We calculate the minimum direct gaps of 15 crystals that contain oxygen. We use LDA and run the calculations in Quantum ESPRESSO 7.5. The table below shows the results. All structures are first relaxed with PBE. Only then do we compute the values. Mean atomic mass is a property of the formula. It is not an output of the calculations.

```
crystal,minimum direct gap (eV),mean atomic mass (u)
LaAgSO (P4/nmm),1.2,73.7
Sr2Hf3PbO9 (P4/mmm),3.1,70.8
Ta2O5 (Pmmn),2.8,63.1
Ta2O5 (I4/mmm),1.5,63.1
LiTa2AgO6 (Cmmm),1.6,57.3
Na2HgO2 (I4/mmm),1.8,55.7
ZrHfO4 (I4_1/a),4.3,55.6
BaZrO3 (I4/mcm),3.1,55.3
SnO2 (P6_222),1.7,50.2
Ba3ZrTi2O9 (Pmm2),2.5,49.5
MgCd2O3 (P-3m1),0.5,49.5
CdHClO (P6_3mc),2.2,41.2
AlGa2InO6 (R3),2.5,37.7
GeO2 (P6_222),2.9,34.9
MgZnO2 (R-3m),2.7,30.4
```

At the top of the minimum direct gap scale stands ZrHfO4, with 4.3 eV. At the bottom stands MgCd2O3, with 0.5 eV. The mean atomic mass neither rises nor falls in any clear way with the minimum direct gap here. The mean minimum direct gap is 3.3 eV for the 3 crystals that contain zirconium and 2.0 eV for all others.